**Calculated maximum shift of a host atom and outward shift of the neighbours for germanium vacancies in crystals that contain germanium**

For 11 germanium vacancies in crystals that contain germanium, the maximum shift of a host atom and outward shift of the neighbours were obtained from PET-MAD-S 1.6 calculations carried out in UPET, and the results are compiled below.

| crystal | crystal structure | defect | max. shift of a host atom (Å) | mean outward shift of neighbours (Å) |
|---|---|---|---|---|
| Si3GeSn | R3m | Ge vacancy (site 1 of 2), cell of 29 atoms | 1.985 | −0.59 |
| SiGe4 | C2/m | Ge vacancy (site 4 of 4), cell of 29 atoms | 0.450 | −0.38 |
| SiGe5 | Imm2 | Ge vacancy (next to 3 Ge and 1 Si), cell of 29 atoms | 0.424 | −0.38 |
| Si2Ge3C | Imm2 | Ge vacancy (next to 4 Si), cell of 29 atoms | 0.527 | −0.35 |
| Si9Ge5 | R3m | Ge vacancy (site 5 of 5), cell of 41 atoms | 0.395 | −0.33 |
| SiGe2 | C2/m | Ge vacancy (site 2 of 4), cell of 23 atoms | 0.370 | −0.28 |
| CaZn4CdGe2 | R-3m | Ge vacancy, cell of 31 atoms | 0.186 | −0.14 |
| SiGe2C | P-4m2 | Ge vacancy, cell of 31 atoms | 0.536 | −0.08 |
| Ti2SiGe | Pmmm | Ge vacancy, cell of 31 atoms | 0.100 | −0.04 |
| Nb3Ge | Pm-3n | Ge vacancy, cell of 31 atoms | 0.016 | −0.01 |
| GeSn2Te2Se | P3m1 | Ge vacancy, cell of 23 atoms | 0.365 | 0.07 |

Among the crystals listed, the Ge vacancy in GeSn2Te2Se exhibits the largest outward shift of the neighbours, at 0.07 Å, while the Ge vacancy in Si3GeSn exhibits the smallest, at −0.59 Å. A broad inverse correlation between maximum shift of a host atom and outward shift of the neighbours is observed, with a larger maximum shift of a host atom mostly going together with a smaller outward shift of the neighbours.

An exception is provided by the Ge vacancy in SiGe2C and the Ge vacancy in SiGe5: the Ge vacancy in SiGe2C has the larger maximum shift of a host atom (0.536 Å against 0.424 Å), yet its outward shift of the neighbours is larger (−0.08 Å against −0.38 Å). For the 8 crystals that contain silicon, the outward shift of the neighbours averages −0.30 Å, against −0.03 Å for all other entries.